This entry collects distance to the site's neighbours, change in volume per atom and substitution energy for 11 bromine-doped crystals. The values come from PET-OMat-S+D3(BJ) calculations carried out in UPET.

| crystal | crystal structure | defect | mean distance to neighbours (Å) | change in volume (%) | substitution energy (eV) |
|---|---|---|---|---|---|
| ZrGeTe | P4/nmm | Br-doped, cell of 24 atoms | 3.224 | -0.209 | -0.138 |
| Bi3SbTe6 | R3m | Br-doped, cell of 30 atoms | 3.089 | 0.065 | -0.726 |
| Bi3Te2Se | P3m1 | Br-doped, cell of 36 atoms | 3.084 | 1.019 | -0.362 |
| Bi2Sb2Te3Se3 | R3m | Br-doped, cell of 40 atoms | 2.998 | 0.094 | -0.376 |
| CdSe | rock salt | Br-doped, cell of 32 atoms | 2.941 | 0.757 | -0.773 |
| Zn2TeSe | P2 | Br-doped, cell of 24 atoms | 2.827 | 1.940 | 0.195 |
| AlInS3 | R3c | Br-doped, cell of 30 atoms | 2.812 | 1.768 | 0.327 |
| MgZnCdS3 | P3m1 | Br-doped, cell of 24 atoms | 2.780 | 1.839 | 0.204 |
| Ga4TeSe2S | P3m1 | Br-doped, cell of 32 atoms | 2.696 | 2.158 | 0.480 |
| WMoSe2S2 | P3m1 | Br-doped, cell of 24 atoms | 2.586 | 1.076 | 0.863 |
| Ga4SeS3 | P3m1 | Br-doped, −2.4% biaxial strain in the (0001) plane, cell of 32 atoms | 2.581 | 0.242 | 0.127 |

The change in volume per atom ranges from -0.209 % for Br-doped ZrGeTe to 2.158 % for Br-doped Ga4TeSe2S. On the whole, the substitution energy tends to be higher where the change in volume per atom is larger. Br-doped CdSe does not follow this pattern: its change in volume per atom is larger than that of Br-doped ZrGeTe (0.757 % against -0.209 %), yet its substitution energy is lower (-0.773 eV against -0.138 eV). Another exception is Br-doped Zn2TeSe, whose change in volume per atom of 1.940 % is larger than the 1.076 % of Br-doped WMoSe2S2, while its substitution energy of 0.195 eV is nonetheless lower than that of Br-doped WMoSe2S2, which is 0.863 eV. Among the 5 crystals that contain sulfur, the change in volume per atom averages 1.417 %. Among the remaining crystals it averages 0.611 %.